This covers 6 copper vacancies. The density of states near the Fermi level and defect formation energy in the table were all obtained from PBEsol calculations in SIESTA.

```
crystal	crystal structure	defect	DOS within 0.4 eV of the Fermi level (states/eV per atom)	defect formation energy (eV)
Cu8Sb3As	P4mm	Cu vacancy (site 3 of 6), cell of 23 atoms	0.319	0.24
Cu	hcp	Cu vacancy, +2% biaxial strain in the (0001) plane, cell of 35 atoms	0.303	1.57
MgCuSb	I-4m2	Cu vacancy, −1.5% biaxial strain in the (001) plane, cell of 23 atoms	0.162	-0.19
CuS2	Pa-3	Cu vacancy, cell of 23 atoms	0.510	0.22
ZrCuSi2	P4/nmm	Cu vacancy, cell of 31 atoms	0.386	1.61
TiAlCu6	Pmm2	Cu vacancy (site 1 of 4), cell of 31 atoms	0.465	1.37
```

There's no clear trend linking the density of states near the Fermi level to the defect formation energy among these crystals. At the top end for defect formation energy is the Cu vacancy in ZrCuSi2 with 1.61 eV. At the bottom is the Cu vacancy in MgCuSb with -0.19 eV. These are neutral defects, with energies given for atom exchange with the pure elements.